# Calculated distance to the site's neighbours and density of states near the Fermi level of point defects in crystals that contain tin

Below are distance to the site's neighbours and density of states near the Fermi level of 12 point defects in crystals that contain tin, all computed with PBEsol using VASP.

```
crystal	crystal structure	defect	mean distance to neighbours (Å)	DOS within 0.4 eV of the Fermi level (states/eV per atom)
Ca2GeSn	Amm2	25% In	2.74	0.432
MgSnAs2	R3m	25% In	2.64	0.168
TiCo2Sn	Heusler	12.5% Ni	2.60	0.633
Sn4As3	R-3m	8.33% P	2.79	0.351
Ni3Cu3Sn2	P-6m2	11.1% Co	2.62	0.584
Sn	P6_3/mmc	P-doped, cell of 36 atoms	2.65	0.221
Sc2SnS4	P4/mmm	25% N	2.57	0.131
InSnO4	I-4m2	Pb-doped, cell of 30 atoms	2.16	1.097
Mg2ZnAuSn2	R3m	Mn-doped, cell of 24 atoms	2.71	0.290
Lu6ZnSnC2	P4/mmm	B-doped, cell of 30 atoms	2.39	0.464
Si2Ge3Sn2C	Pm	12.5% Sb	2.35	0.120
Cu2AgSn	P-6m2	In-doped, cell of 32 atoms	2.67	0.400
```

The distance to the site's neighbours spans from 2.16 Å for Pb-doped InSnO4 to 2.79 Å for Sn4As3 with 8.33% P. Sorting by the density of states near the Fermi level gives no clear trend in the distance to the site's neighbours.